Using UPET with PET-MAD-S 1.6, we calculated the volume per atom and density of 8 crystals that contain sulfur, and the results are collected in the table. Mean atomic mass is not a calculated result but follows from the chemical formula. Some of these crystals exist only on paper. Calculations of this kind cannot show whether all of them can be made.

| crystal | structure | mean atomic mass (u) | volume per atom (Å³) | density (g/cm³) |
|---|---|---|---|---|
| Pb2Se3S | Fmm2 | 113.9 | 26.568 | 7.119 |
| Cd4TeS3 | Cm | 84.2 | 27.579 | 5.069 |
| Zr2ZnPbS6 | Pmm2 | 64.7 | 27.210 | 3.951 |
| Ag3Te2C3SN3 | Cm | 57.4 | 27.138 | 3.513 |
| Li2GeSe2S | Cc | 46.1 | 22.445 | 3.409 |
| Li2ScTaS4 | P2/m | 46.0 | 16.809 | 4.545 |
| MgZnS2 | P-4m2 | 38.5 | 21.075 | 3.030 |
| LiGaS2 | P3m1 | 35.2 | 19.996 | 2.923 |

Cd4TeS3 has the largest volume per atom in the table, at 27.579 Å³, and Li2ScTaS4 the smallest, at 16.809 Å³. As a rule, though not always, the entries with a larger volume per atom also show a higher mean atomic mass.

For Zr2ZnPbS6 (volume per atom 27.210 Å³, mean atomic mass 64.7 u) and Pb2Se3S (volume per atom 26.568 Å³, mean atomic mass 113.9 u), the tendency fails: the larger volume per atom belongs to Zr2ZnPbS6, yet its mean atomic mass is lower. Crystals that contain lithium, 3 in all, reach a mean volume per atom of 19.750 Å³. The remaining ones come to 25.914 Å³.